## A table of band gaps for crystals of space group R3

For this table we took 11 crystals of space group R3 and ran HSE03 calculations in VASP to get their band gaps. Before any of this, the crystal structures had been relaxed with PBEsol. Mean atomic mass was taken straight from the formula rather than from the calculations.

| crystal | mean atomic mass (u) | band gap (eV) |
|---|---|---|
| Sc3GaO6 | 30.06 | 5.90 |
| Sr2CaGa3Si3H3 | 42.65 | 0.64 |
| Sc3AlO6 | 25.78 | 5.97 |
| VZn2BO6 | 28.85 | 3.58 |
| TiCd2SnO6 | 48.74 | 3.49 |
| Sr2CaGa3Sn3H3 | 65.30 | 0.74 |
| Mg2VBO6 | 20.64 | 4.16 |
| LuAl3O6 | 35.19 | 6.63 |
| ScAlIn2O6 | 39.76 | 4.10 |
| Sr2CaGa3Ge3H3 | 53.78 | 0.82 |
| Al2Se3 | 58.18 | 1.92 |

As a tendency rather than a strict rule, the crystals with the larger band gaps had the lower mean atomic masses. One exception was LuAl3O6 against Mg2VBO6. LuAl3O6 had the larger band gap (6.63 eV against 4.16 eV), yet its mean atomic mass was higher, 35.19 u against 20.64 u. Al2Se3 and Sr2CaGa3Si3H3 broke the pattern too: Al2Se3 had the larger band gap, 1.92 eV against 0.64 eV, yet its mean atomic mass was higher, 58.18 u against 42.65 u. Of all the crystals, LuAl3O6 had the largest band gap, 6.63 eV, and Sr2CaGa3Si3H3 had the smallest band gap, 0.64 eV. The band gap alone did not settle the mean atomic mass. Mg2VBO6 at 4.16 eV and ScAlIn2O6 at 4.10 eV were close in band gap, yet their mean atomic masses were 20.64 u and 39.76 u.